### Table of surface energy, ionisation energy and minimum direct gap for films that contain yttrium

Below are 7 films that contain yttrium with their surface energy, ionisation energy and minimum direct gap. All values were calculated with PBEsol using Quantum ESPRESSO 7.5.

| crystal | crystal structure | film | surface energy (J/m²) | ionisation energy (eV) | minimum direct gap (eV) |
|---|---|---|---|---|---|
| Y2TeO6(10-11) | R-3 | 19.5 Å | 0.761 | 6.0 | 2.904 |
| YScO3(100) | C2/m | 17.5 Å | 0.910 | 6.0 | 3.739 |
| YAuO2(10-10) | P6_3/mmc | 9.2 Å | 0.756 | 5.4 | 2.672 |
| Y2O3(11-20) | P-3m1 | 3.6 Å | 1.291 | 4.6 | 3.155 |
| LiYS2(11-20) | R-3m | 5.8 Å | 1.099 | 4.4 | 1.205 |
| YSc2InN4(100) | I4/mmm | 4.6 Å | 0.978 | 3.5 | 1.208 |
| Y2ScAlN4(11-20) | R3m | 6.5 Å | 1.989 | 3.3 | 1.326 |

The tendency is clear but not strict: a higher ionisation energy usually means a lower surface energy. Y2O3(11-20) goes against this: its ionisation energy is higher than that of YSc2InN4(100) (4.6 eV against 3.5 eV), yet its surface energy is higher (1.291 J/m² against 0.978 J/m²). The 4 crystals that contain oxygen have a mean ionisation energy of 5.5 eV, the others one of 3.7 eV.